### Films that contain platinum: band gap, ionisation energy and electron affinity

Below are the band gap, ionisation energy and electron affinity of 9 films that contain platinum. All values were calculated with HSE06@PBE using GPAW. For the geometry, we relied on structures relaxed earlier with PBE.

```
crystal           crystal structure                    film  band gap (eV)  ionisation energy (eV)  electron affinity (eV)
PtSnSe4(110)                   Imma                  10.9 Å            0.9                     6.0                     5.1
K2PtCl6(111)                  Fm-3m                  11.5 Å            3.4                     7.8                     4.5
Cs2PtBr4Cl2(110)                  –  8 Å, Cl at the surface            2.9                     7.3                     4.4
K2PtF6(10-10)                 P-3m1                  15.3 Å            4.6                     7.4                     2.8
CsRbPtCl6(110)                F-43m                   7.4 Å            3.6                     7.9                     4.3
PdPtS2(100)                       –   9 Å, S at the surface            1.0                     6.2                     5.2
K2PtBr6(111)                  Fm-3m                  12.2 Å            2.4                     7.1                     4.7
PtSiS(001)                    P2_13                  11.7 Å            1.1                     6.0                     4.9
Pd3Pt3Se2S4(100)                  –  9 Å, Se at the surface            0.9                     6.0                     5.2
```

On the whole, the band gap goes down as the electron affinity goes up, although some crystals may not fit the trend. Compare PdPtS2(100) with PtSnSe4(110). The electron affinity is larger for PdPtS2(100) (5.2 eV against 5.1 eV), but the band gap of PdPtS2(100) is larger (1.0 eV against 0.9 eV). For the 3 crystals that contain sulfur, the band gap comes to 1.0 eV on average, against 3.0 eV for the remaining ones.